**Crystals that contain fluorine and their calculated mean nearest-neighbour distance, minimum direct gap and density**

Below are the mean nearest-neighbour distance, minimum direct gap and density of 8 crystals that contain fluorine. They were calculated with r2SCAN. The program was VASP. Unlike the other columns, the mean atomic mass does not come from the calculations. It is read off the formula.

\begin{tabular}{lrrrr}
\hline
crystal & mean nearest-neighbour distance (Å) & minimum direct gap (eV) & mean atomic mass (u) & density (g/cm³) \\
\hline
LiMgF3 (cubic perovskite) & 2.081 & 7.47 & 17.6 & 2.58 \\
Cs2GeF6 (Fm-3m) & 2.121 & 7.27 & 50.3 & 4.18 \\
BaCdBiF (P4/nmm) & 2.855 & 0.44 & 119.4 & 7.35 \\
Cs2PtF6 (P-3m1) & 2.219 & 3.15 & 63.9 & 5.70 \\
CuF (wurtzite) & 1.910 & 0.76 & 41.3 & 6.05 \\
BaScGeF (P4/nmm) & 2.703 & 0.94 & 68.5 & 4.49 \\
NaZnCO3F (P-6m2) & 1.626 & 2.82 & 23.9 & 3.55 \\
CsSbF6 (R-3) & 2.047 & 6.30 & 46.1 & 4.31 \\
\hline
\end{tabular}

The largest minimum direct gap belongs to LiMgF3. The smallest minimum direct gap belongs to BaCdBiF. The table shows a tendency. The minimum direct gap mostly falls as the density grows.

Compare CsSbF6 with NaZnCO3F. The density is higher for CsSbF6 (4.31 g/cm³ against 3.55 g/cm³). The minimum direct gap is larger for CsSbF6 (6.30 eV against 2.82 eV). This runs against the tendency. 3 crystals in the table contain caesium. Their mean minimum direct gap is 5.57 eV. The mean for the other crystals is 2.49 eV.